What follows is a table of surface energy, density of states near the Fermi level and work function for 7 films with (11-20) faces, all of it calculated with PBE in VASP.

```
crystal        crystal structure    film  surface energy (J/m²)  DOS within 0.2 eV of the Fermi level (states/eV per atom)  work function (eV)
HfTaC2(11-20)               R-3m   9.7 Å                    3.5                                                        0.4               3.709
ZrAl(11-20)              WC type   9.2 Å                    1.2                                                        0.8               3.107
ZrHf(11-20)              WC type  16.1 Å                    1.7                                                        0.9               3.105
ScNb(11-20)              WC type   4.6 Å                    1.4                                                        1.6               3.269
MoN(11-20)              P6_3/mmc   4.3 Å                    2.3                                                        0.5               4.032
AlNi(11-20)                 R-3m   4.1 Å                    1.8                                                        0.9               4.335
TiVC2(11-20)                R-3m   7.5 Å                    3.2                                                        0.4               4.085
```

As a rule of thumb, the density of states near the Fermi level and the surface energy pull in opposite directions here: where the density of states near the Fermi level is higher, the surface energy tends to be lower. The tendency does not hold for ZrHf(11-20) compared with ZrAl(11-20). Although the density of states near the Fermi level of ZrHf(11-20) is higher (0.9 states/eV per atom against 0.8 states/eV per atom), its surface energy, 1.7 J/m², is higher than the 1.2 J/m² of ZrAl(11-20).